### Values of band gaps for crystals of space group Cm

The table lists the band gaps of 10 crystals of space group Cm, calculated with rSCAN in GPAW. The crystal structures had been relaxed beforehand with r2SCAN. The column of mean atomic mass is derived from the formula rather than calculated.

```
crystal     mean atomic mass (u)  band gap (eV)
Ge7Pb3C2                      96            0.0
Mg2ZnCdTe4                    92            1.9
SiGeSn                        73            0.3
WMoSi3Ge                      73            0.0
Mg2ZnCdSe4                    68            2.0
Si3Ge3Sn2                     67            0.0
Al2GaIn3N6                    46            1.3
Mg2ZnCdS4                     44            2.6
Si3SnC2                       38            0.0
SiC                           20            0.0
```

The series Mg2ZnCdS4 2.6 eV, Mg2ZnCdSe4 2.0 eV, Mg2ZnCdTe4 1.9 eV changes one element down a group, and the band gap decreases at each step. Across these crystals, the band gap gives no clear indication of the mean atomic mass.